Crystals that contain oxygen: mean nearest-neighbour distance and effective electron mass

The table below gives mean nearest-neighbour distance and effective electron mass for 12 crystals that contain oxygen, all calculated with WC using SIESTA 5.4.2.

```
crystal      structure  mean nearest-neighbour distance (Å)  electron mass (mₑ)
Zr2HfTiS6O2         C2                                 2.21                 0.4
Ba2ZrTiO6         Amm2                                 2.18                 0.6
BaSrHfTiO6        Pmmm                                 2.16                 0.6
GaBi3O6             R3                                 2.14                 1.2
KMg2Zn2AsO3       Amm2                                 2.10                 0.1
KNbO3              R3m                                 2.09                 0.6
SiPb2O4         I4/mmm                                 2.05                 0.3
ScZnInO4           R3m                                 2.03                 0.3
La2CrO6          I-42m                                 1.99                 1.4
Ag6AsPO6            R3                                 1.96                 1.0
SiGeSn2O8          P-1                                 1.87                 0.2
GeO2            P3_221                                 1.78                 0.4
```

Effective electron mass ranges from 0.1 mₑ for KMg2Zn2AsO3 up to 1.4 mₑ for La2CrO6. Between mean nearest-neighbour distance and effective electron mass there is no clear pattern in this table.